### Table of density and mean nearest-neighbour distance for a set of crystals of four elements

The table below lists the density and mean nearest-neighbour distance of 7 crystals of four elements, as calculated with PBE in SIESTA 5.4.2.

```
crystal      structure  density (g/cm³)  mean nearest-neighbour distance (Å)
MgCu2SiSe4      Pmn2_1             4.49                                 2.39
Al8Ni5Cu2Rh       Cmmm             6.10                                 2.52
LiAgSi2B2        P-3m1             3.85                                 2.26
CaZr2PbO6       P4/mmm             6.05                                 2.24
AlGaIn2N4         P3m1             5.76                                 2.02
RbTiCuN2         P-4m2             4.39                                 2.22
TaNb4C2N3           Pm             9.17                                 2.24
```

For these crystals, mean nearest-neighbour distance and density appear to vary independently of each other.